Here are 12 crystals that contain zinc with their band gaps. These values come from MS2 calculations run in GPAW 26.7.0. The crystal structures were relaxed beforehand with PBEsol, not with the method used for these values. The mean atomic mass column needs no calculation at all, since the formula fixes it.

| crystal | structure | mean atomic mass (u) | band gap (eV) |
|---|---|---|---|
| ZnCu | CsCl type | 64.5 | 0.000 |
| Zn3Sn2Te4Se | Cm | 102.3 | 0.177 |
| Zn2CdHgTe4 | P3m1 | 119.3 | 0.599 |
| MgZnHg2S4 | Pmm2 | 77.4 | 0.985 |
| MgZn3O4 | Pm-3m | 35.6 | 1.218 |
| Zn5HgS6 | P3m1 | 60.0 | 1.333 |
| CaZnAsI | Pmm2 | 76.8 | 1.390 |
| CdZnS2 | P-4m2 | 60.5 | 1.809 |
| ZnGeN2 | Pna2_1 | 41.5 | 1.910 |
| ZnS | wurtzite | 48.7 | 2.671 |
| MgZnGe2O6 | R3 | 33.1 | 3.195 |
| ZnBeS2 | P3m1 | 34.6 | 3.506 |

In this set, ZnBeS2 has the largest band gap, 3.506 eV, and ZnCu the smallest, 0.000 eV. On the whole, mean atomic mass and band gap move in opposite directions here. Where the mean atomic mass is higher, the band gap is usually smaller. For CdZnS2 and MgZn3O4, the mean atomic mass is 60.5 u and 35.6 u, and the band gap is 1.809 eV and 1.218 eV. Here the crystal with the higher mean atomic mass has the larger band gap, against the tendency. Likewise, Zn2CdHgTe4 does not follow the pattern when compared with ZnCu. Its mean atomic mass is higher, at 119.3 u against 64.5 u, while its band gap, at 0.599 eV, is larger than that of ZnCu, which is 0.000 eV.